Calculated minimum direct gaps for 9 crystals that contain cadmium are tabulated here. Method: LDA, program: Elk. Structures were relaxed beforehand with r2SCAN. The mean atomic mass follows directly from the formula and is not a calculated value.

```
crystal,mean atomic mass (u),minimum direct gap (eV)
CdTe (wurtzite),120.00,0.44
CdPbSe2 (P6_3mc),119.39,0.99
CdSe (zinc blende),95.69,0.27
ZnCdSe2 (P-4m2),83.93,0.52
HfCdN2 (P3m1),79.73,1.04
ZnCd2HgS4 (Pm),77.38,0.52
CdS (wurtzite),72.23,0.88
CdF2 (fluorite),50.14,3.27
CdCN2 (R-3m),38.11,2.30
```

Of all entries, CdF2 has the largest minimum direct gap at 3.27 eV, while CdSe has the smallest at 0.27 eV. Crystals with a higher mean atomic mass mostly have a smaller minimum direct gap. The comparison between CdPbSe2 and ZnCd2HgS4 breaks the pattern. The mean atomic mass is 119.39 u for CdPbSe2 and 77.38 u for ZnCd2HgS4, but the minimum direct gap of CdPbSe2, 0.99 eV, is larger than the 0.52 eV found for ZnCd2HgS4.